Each row is one of 9 films that contain germanium. The columns give the mean nearest-neighbour distance, minimum direct gap, surface energy and electron affinity. These are calculated values (PBEsol, the unnamed code).

```
crystal	crystal structure	film	mean nearest-neighbour distance (Å)	minimum direct gap (eV)	surface energy (J/m²)	electron affinity (eV)
SiGe2C(11-20)	P3m1	7.0 Å	2.0799	0.43	0.54	4.3
GeSn4Te5(100)	I4	9.8 Å	2.8945	0.56	0.32	3.8
Cu2GeS3(100)	Imm2	3.7 Å	2.1811	0.73	0.40	4.2
CdGeN2(010)	Pna2_1	13.7 Å	1.9295	1.10	1.56	4.9
TiGeO4(100)	Cmmm	9.6 Å	1.8582	1.12	0.77	6.4
MgGeN2(100)	Pna2_1	5.5 Å	1.8269	1.63	1.64	3.4
GeO2(100)	rutile	13.3 Å	1.8636	1.97	1.06	6.3
GeTe2O6(010)	P2_1/c	6.9 Å	1.9072	2.67	0.50	4.0
SrGeF6(110)	Fm-3m	11.9 Å	1.8740	4.86	0.52	3.3
```

As a rule, a larger mean nearest-neighbour distance comes with a lower surface energy. There may be exceptions. Not all crystals follow it. SiGe2C(11-20) has a larger mean nearest-neighbour distance than GeTe2O6(010), 2.0799 Å versus 1.9072 Å. Its surface energy, however, is higher: 0.54 J/m² versus 0.50 J/m². GeO2(100) and SrGeF6(110) have almost the same mean nearest-neighbour distance, 1.8636 Å and 1.8740 Å. Their surface energy differs clearly: 1.06 J/m² for GeO2(100), 0.52 J/m² for SrGeF6(110).